For each of 18 point defects in crystals that contain gallium, the table gives the distance to the site's neighbours and change in volume per atom as calculated with r2SCAN in VASP.

```
crystal	crystal structure	defect	mean distance to neighbours (Å)	change in volume (%)
Ga2In3N5	R3m	Si-doped, cell of 30 atoms	2.452	4.182
Sc5GaN6	P4/mmm	16.7% Si	2.831	17.360
LiGaO2	Pna2_1	Mn-doped, cell of 32 atoms	2.056	3.462
GaIr	CsCl type	Cu-doped, cell of 32 atoms	2.575	-0.419
Ga3Pt5	Cmmm	Zn-doped, cell of 32 atoms	2.783	-0.263
Al2GaAsP2	Imm2	Mg-doped, cell of 30 atoms	2.525	1.042
Al3Ga3PN5	P3m1	O-doped, cell of 36 atoms	2.034	1.208
GaIn3As4	R3m	16.7% Zn	2.494	-3.175
AlGa2PN2	P3m1	25% Ge	2.011	2.537
Ga2Cu	P4/mmm	25% Si	2.630	-1.293
Ga2CdS4	spinel	12.5% Sb	2.597	1.296
Al5GaN6	P31m	5.56% O	1.958	1.202
Cr3Ga	Pm-3n	25% Hg	2.675	4.359
AlGaIn2P4	P-4m2	Cd-doped, cell of 32 atoms	2.541	1.307
Al5GaAs6	Cm	Ge-doped, cell of 36 atoms	2.435	0.255
Al5Ga3N8	Cm	6.25% C	1.954	1.078
AlGa3Sb4	P3m1	Se-doped, cell of 32 atoms	2.630	-0.308
GaB2As3	P3m1	16.7% Si	2.320	-0.172
```

In this table the change in volume per atom and the distance to the site's neighbours show no clear relation.